### Outward shift of the neighbours and maximum shift of a host atom of point defects in crystals that contain nitrogen

The table below gives the outward shift of the neighbours and maximum shift of a host atom of 19 point defects in crystals that contain nitrogen. I calculated all values with MACE-MPA-0+D3(BJ) in MACE.

\begin{tabular}{lrrrr}
\hline
crystal & crystal structure & defect & mean outward shift of neighbours (Å) & max. shift of a host atom (Å) \\
\hline
Al4GaIn7N12 & P3m1 & Al vacancy (site 1 of 2), cell of 23 atoms & 0.299 & 0.450 \\
AlB2PN2 & Cm & Al vacancy, cell of 35 atoms & 0.026 & 0.436 \\
AlGaIn6N8 & P3m1 & N vacancy (site 1 of 4), cell of 31 atoms & -0.053 & 0.370 \\
Al3InN4 & P3m1 & N vacancy (site 2 of 4), cell of 31 atoms & -0.023 & 0.309 \\
Ge3Sn3N8 & Pm & N vacancy (site 2 of 8), cell of 27 atoms & -0.141 & 0.286 \\
Al3GaB2N6 & P31m & Ga-on-B antisite, cell of 36 atoms & 0.261 & 0.278 \\
Al3Ga2InN6 & Pm & Al vacancy (site 2 of 3), cell of 23 atoms & 0.173 & 0.225 \\
Si2CN4 & Aea2 & N vacancy (3-fold site), cell of 27 atoms & -0.118 & 0.192 \\
GaAlN2 & Pm & Ga vacancy (site 4 of 4), cell of 31 atoms & 0.136 & 0.184 \\
Sc3AlIn2N6 & P4mm & In vacancy (site 2 of 2), cell of 47 atoms & 0.037 & 0.166 \\
ScAl6GaN8 & C2/m & Al vacancy (site 2 of 3), cell of 47 atoms & 0.140 & 0.165 \\
ScAlInN3 & P-3m1 & In vacancy (site 2 of 2), cell of 47 atoms & 0.117 & 0.146 \\
LaSc3N4 & Cmmm & La vacancy, cell of 31 atoms & 0.056 & 0.140 \\
Y2GaInN4 & R-3m & In vacancy, cell of 31 atoms & 0.125 & 0.130 \\
Mg4Si2GeSnN8 & P1 & Ge-on-Si antisite (site 1 of 2), cell of 32 atoms & 0.104 & 0.121 \\
ZrHfN2Cl2 & R3m & N vacancy (next to 1 Hf and 3 Zr), cell of 23 atoms & 0.028 & 0.110 \\
ZrNCl & R-3m & N vacancy, cell of 23 atoms & 0.034 & 0.100 \\
BN & – & B vacancy, sheet, cell of 31 atoms & 0.059 & 0.059 \\
MgGeN2 & R-3m & N vacancy, cell of 27 atoms & -0.012 & 0.044 \\
\hline
\end{tabular}

Across this set, the outward shift of the neighbours gives no reliable indication of the maximum shift of a host atom. The outward shift of the neighbours is largest for the Al vacancy in Al4GaIn7N12 and smallest for the N vacancy in Ge3Sn3N8, with values of 0.299 Å and -0.141 Å. Of the crystals in the table, 7 contain gallium. Their mean outward shift of the neighbours is 0.154 Å, compared with 0.014 Å for the remaining ones.